With MACE-MPA-0+D3(BJ) in MACE, the density, minimum optical phonon frequency and maximum zone-centre phonon frequency without LO shift were calculated for 9 crystals of four elements, and the table collects the results. Unlike the other columns, the mean atomic mass is fixed by the formula alone.

| crystal | structure | density (g/cm³) | min. optical phonon at Γ (cm⁻¹) | mean atomic mass (u) | max. phonon at Γ, no LO shift (cm⁻¹) |
|---|---|---|---|---|---|
| ZrTi2Pb3O9 | P4/mmm | 8.02 | −195 | 63.50 | 786 |
| GaInAsP | Pmm2 | 4.96 | 68 | 72.61 | 322 |
| NbReWS6 | Cm | 6.65 | 82 | 72.81 | 409 |
| Y6ZnSiN8 | Pm | 4.87 | −166 | 46.18 | 777 |
| BaSrZr2O6 | Imm2 | 5.70 | −35 | 50.34 | 759 |
| GaIn3Se2S2 | P3m1 | 4.86 | 21 | 79.53 | 283 |
| Ti2SnPb3O9 | Cm | 8.29 | −32 | 65.34 | 779 |
| NaZr2BiO6 | P4mm | 5.75 | −39 | 51.04 | 748 |
| Y2ZrHgO6 | P2_1/c | 6.39 | 51 | 56.56 | 671 |

- In the table, the highest minimum optical phonon frequency belongs to NbReWS6 (82 cm⁻¹) and the lowest minimum optical phonon frequency to ZrTi2Pb3O9 (−195 cm⁻¹).
- The minimum optical phonon frequency and the maximum zone-centre phonon frequency without LO shift tend to move in opposite directions across the table.
- A counterexample is NbReWS6, whose minimum optical phonon frequency of 82 cm⁻¹ is higher than the 21 cm⁻¹ of GaIn3Se2S2, while its maximum zone-centre phonon frequency without LO shift, 409 cm⁻¹, is higher than the 283 cm⁻¹ found for GaIn3Se2S2.

In the table below, negative frequencies denote imaginary modes, which show that the structure is not stable in this form.